## Crystals that contain niobium and their shear moduli

For 15 crystals that contain niobium, shear moduli were calculated with MACE at the MACE-MPA-0 level, and the results are collected below. Mean atomic masses were taken from the formulas, not from the calculations.

```
crystal,shear modulus (GPa),mean atomic mass (u)
NbVCS (R3m),67,47.0
TiTaNb2C3 (R3m),44,64.4
Nb2NiSi2 (Immm),129,60.1
Nb3Pt4WSi4 (Pm),83,112.9
TaNb3P4 (Imm2),113,72.9
TiTaNbCo9 (P4mm),103,71.0
Ta3NbN4O4 (Cm),64,63.0
Ta2NbSi3Ge3 (C2),130,84.1
ScNbB2 (Pmn2_1),129,39.9
TaNbN2 (P321),97,75.5
TiNbO4 (P2_1/c),72,34.1
NbW3C4 (P4/mmm),48,86.6
TaNb3N4 (Pm-3m),48,64.5
HfTiNb2Si8 (Imm2),95,53.1
Ti3NbSi2Ge2 (Pmmm),49,54.7
```

The highest shear modulus in the table belongs to Ta2NbSi3Ge3, at 130 GPa, and the lowest to TiTaNb2C3, at 44 GPa. Across these crystals, mean atomic mass does not follow shear modulus in any obvious way. Taking the 3 crystals that contain carbon separately, their mean shear modulus is 53 GPa, and that of the others 93 GPa.